### Minimum direct gaps of crystals that contain aluminium

optB88-vdW calculations in VASP supply the minimum direct gaps for the 10 crystals that contain aluminium of this table. Structural relaxation preceded these calculations and used PBEsol. Mean atomic masses come from the chemical formulas, not from the calculations.

```
crystal    structure  mean atomic mass (u)  minimum direct gap (eV)
InAlN2           R3m                 42.45                    0.921
Al5In3P8          Cm                 45.45                    1.662
Al5As3P2         R3m                 42.16                    2.130
Al2AsP          P3m1                 39.96                    2.229
BaHfAl2O6     P4/mmm                 46.58                    2.593
ScAlN2        Pna2_1                 24.99                    2.628
LaYAl2O6      P4/mmm                 37.78                    3.641
Al2SiGeO7         Cm                 24.24                    3.751
LuAl2GaO6       C2/m                 39.47                    3.817
Al2O3           C2/m                 20.39                    4.989
```

Al2O3 has the largest minimum direct gap in the table (4.989 eV). The smallest belongs to InAlN2 (0.921 eV). A higher mean atomic mass mostly goes with a smaller minimum direct gap. One exception is BaHfAl2O6. It has a higher mean atomic mass than InAlN2, 46.58 u against 42.45 u, but a larger minimum direct gap, 2.593 eV against 0.921 eV. For the 5 crystals that contain oxygen, the mean minimum direct gap comes to 3.758 eV. For the others it comes to 1.914 eV.